### Table of transverse speed of sound, elastic constant C12, mean nearest-neighbour distance and shear modulus for crystals with the cubic perovskite structure that contain oxygen

For 7 crystals with the cubic perovskite structure that contain oxygen, the table lists transverse speed of sound, elastic constant C12, mean nearest-neighbour distance and shear modulus as calculated at the SevenNet-0 level in SevenNet 0.13.0.

```
crystal  transverse speed of sound (km/s)  C12 (GPa)  mean nearest-neighbour distance (Å)  shear modulus (GPa)
CaRuO3                              2.817      148.1                               2.1298                40.94
TaCdO3                              2.313      107.7                               2.1758                46.74
TaZnO3                              2.727      120.1                               2.1646                56.88
SrPbO3                              2.866       44.1                               2.3225                59.24
TaHgO3                              2.368      106.2                               2.1798                61.27
SrSnO3                              3.605       76.3                               2.2267                78.90
YCuO3                               3.650      117.7                               2.0485                81.86
```

The mean nearest-neighbour distance is largest for SrPbO3 and smallest for YCuO3. Crystals with a larger mean nearest-neighbour distance mostly have a lower elastic constant C12. The tendency does not hold for CaRuO3 and YCuO3. Although CaRuO3 has the larger mean nearest-neighbour distance, 2.1298 Å compared with 2.0485 Å, its elastic constant C12 of 148.1 GPa is higher than the 117.7 GPa of YCuO3. I find a steady increase in mean nearest-neighbour distance as one element moves down its group: TaZnO3 2.1646 Å, TaCdO3 2.1758 Å, TaHgO3 2.1798 Å.